**Values of transverse speeds of sound for crystals of space group Cmc2_1**

For 8 crystals of space group Cmc2_1, the transverse speeds of sound were computed with r2SCAN using the unnamed code, and the results are given in the table. The chemical formula fixes the mean atomic mass, so this quantity requires no calculation.

```
crystal   transverse speed of sound (km/s)  mean atomic mass (u)
Si2N2O                               6.028                  20.0
Al2GaN3                              5.425                  27.6
MoP2                                 4.786                  52.6
Ge2N2O                               3.800                  37.9
Si2Ge3Sn                             3.388                  65.5
Ti2N2O                               3.306                  27.9
ZrHf2AlN                             3.286                  97.8
Sr2ZnAsP                             2.595                  69.3
```

As a rule, though with some exceptions, the mean atomic mass is lower for crystals whose transverse speed of sound is higher. The tendency does not hold for MoP2 and Ti2N2O: MoP2 has the higher transverse speed of sound of the two, 4.786 km/s against 3.306 km/s, but its mean atomic mass, 52.6 u, is higher than that of Ti2N2O, 27.9 u.